Computed maximum zone-centre phonon frequency without LO shift, lattice parameter c and mean nearest-neighbour distance of crystals of the CdI2 type

This table holds the maximum zone-centre phonon frequency without LO shift, lattice parameter c and mean nearest-neighbour distance that I calculated for 10 crystals of the CdI2 type. The calculations were done with rev-vdW-DF2 in Quantum ESPRESSO.

| crystal | max. phonon at Γ, no LO shift (cm⁻¹) | c (Å) | mean nearest-neighbour distance (Å) |
|---|---|---|---|
| PbI2 | 111 | 7.053 | 3.251 |
| CdI2 | 129 | 6.888 | 3.015 |
| MgI2 | 258 | 6.882 | 2.934 |
| HfTe2 | 178 | 6.691 | 2.882 |
| TiTe2 | 267 | 6.526 | 2.769 |
| TaSe2 | 262 | 6.302 | 2.603 |
| ZrS2 | 319 | 5.826 | 2.566 |
| TiSe2 | 296 | 6.012 | 2.554 |
| HfS2 | 327 | 5.844 | 2.542 |
| PdO2 | 564 | 4.175 | 2.034 |

Crystals with a larger mean nearest-neighbour distance mostly have a lower maximum zone-centre phonon frequency without LO shift. This does not hold for MgI2 and HfTe2. Although MgI2 has the larger mean nearest-neighbour distance (2.934 Å against 2.882 Å), its maximum zone-centre phonon frequency without LO shift of 258 cm⁻¹ is higher than that of HfTe2, 178 cm⁻¹.